We calculated the layer spacing and mean nearest-neighbour distance of 9 sheets that contain arsenic with PET-OMat-S+D3(BJ) as implemented in UPET, and the values are collected in the table.

| crystal | form | layer spacing (Å) | mean nearest-neighbour distance (Å) |
|---|---|---|---|
| As2Te3 | 2 layers | 7.029 | 2.73 |
| GeAsSe | 2 layers | 5.856 | 2.42 |
| As2Te2S | 2 layers | 9.539 | 2.75 |
| Cd2AsI | parallel, I over a hollow | 7.279 | 2.69 |
| ZrAsBr | parallel, As over As | 6.267 | 2.69 |
| Hg3AsSe3SI | 3 layers | 4.847 | 2.53 |
| As4Se3S3 | 3 layers | 6.515 | 2.43 |
| BiAsTeSe2 | parallel, Te over Bi | 9.720 | 2.83 |
| Bi4AsTe4Cl | 2 layers | 9.756 | 3.01 |

When the crystals were compared pairwise, the one with the larger layer spacing usually also had the larger mean nearest-neighbour distance. The trend was broken by GeAsSe and Hg3AsSe3SI: although the layer spacing was larger for GeAsSe (5.856 Å) than for Hg3AsSe3SI (4.847 Å), the mean nearest-neighbour distance of GeAsSe was smaller, at 2.42 Å against 2.53 Å.